### Computed elastic constant C11 and bulk modulus across crystals that contain gallium

Below are the calculated elastic constant C11 and bulk modulus of 7 crystals that contain gallium. All values were obtained with BEEF-vdW in VASP.

| crystal | structure | C11 (GPa) | bulk modulus (GPa) |
|---|---|---|---|
| AlGaIr2 | P4/mmm | 272 | 215.83 |
| LuGaO3 | cubic perovskite | 329 | 184.15 |
| GaFeCo2 | Heusler | 245 | 182.80 |
| YGaO3 | cubic perovskite | 327 | 181.73 |
| GaBAsP | R3m | 184 | 91.32 |
| Y3GaO | Pm-3m | 155 | 84.07 |
| AlGaIn2Sb4 | P-4m2 | 71 | 38.90 |

The bulk modulus is mostly higher where the elastic constant C11 is higher, though not in every case. The tendency does not hold for LuGaO3 and AlGaIr2. Although LuGaO3 has the higher elastic constant C11, 329 GPa compared with 272 GPa, its bulk modulus of 184.15 GPa is lower than the 215.83 GPa of AlGaIr2. Of the crystals listed, AlGaIr2 has the highest bulk modulus (215.83 GPa) and AlGaIn2Sb4 the lowest bulk modulus (38.90 GPa).